**A computational survey of formation energy and maximum atomic spin moment in crystals of space group Ibam that contain silicon**

Using VASP at the PBE level, I obtained the formation energy and maximum atomic spin moment for 19 crystals of space group Ibam that contain silicon, as tabulated below. Unlike the other columns, the mean atomic mass requires no calculation and is derived from the formula alone.

\begin{tabular}{lrrr}
\hline
crystal & formation energy (eV/atom) & mean atomic mass (u) & max. spin moment of an atom (μB) \\
\hline
Lu2Co3Si5 & -0.753 & 66.7 & 0.2 \\
Y2Ni3Si2Ge3 & -0.693 & 62.8 & 0.0 \\
Nb4V2Si5 & -0.640 & 55.8 & 0.0 \\
La2Mn2RhSi5 & -0.635 & 63.1 & 2.2 \\
Hf2Ti2Mn2Si5 & -0.595 & 63.9 & 1.8 \\
Ta2V3Si3 & -0.567 & 74.9 & 0.0 \\
Ti2Cr4Si5 & -0.556 & 40.4 & 0.0 \\
Nb4Mn2Si5 & -0.554 & 56.5 & 2.1 \\
Zr2Cr4Si5 & -0.547 & 48.3 & 0.0 \\
Sc2Cr4Si5 & -0.543 & 39.8 & 0.5 \\
Hf2Cr4Si5 & -0.540 & 64.1 & 0.0 \\
Zr2Cr2Ni2Si5 & -0.527 & 49.5 & 0.0 \\
Lu2Cr4Si3P2 & -0.488 & 64.0 & 0.8 \\
V2Cr2Fe2Si5 & -0.440 & 41.6 & 1.1 \\
V4Mn2Si3Ge2 & -0.385 & 49.4 & 2.0 \\
V2Cr2W2Si5 & -0.326 & 64.9 & 0.6 \\
Cr3Fe2Si3 & -0.310 & 44.0 & 1.4 \\
V2Mo3SiGe2 & -0.309 & 70.4 & 0.0 \\
Rb2NaFeSi2 & 0.099 & 51.0 & 0.0 \\
\hline
\end{tabular}

No consistent trend links the formation energy to the mean atomic mass among these crystals. In terms of formation energy, Rb2NaFeSi2 (0.099 eV/atom) and Lu2Co3Si5 (-0.753 eV/atom) mark the two ends of the set.

Along the series Ti2Cr4Si5 -0.556 eV/atom, Zr2Cr4Si5 -0.547 eV/atom, Hf2Cr4Si5 -0.540 eV/atom, the formation energy rises at every step. The mean formation energy is -0.217 eV/atom for the 3 crystals that contain iron and -0.541 eV/atom for those that do not.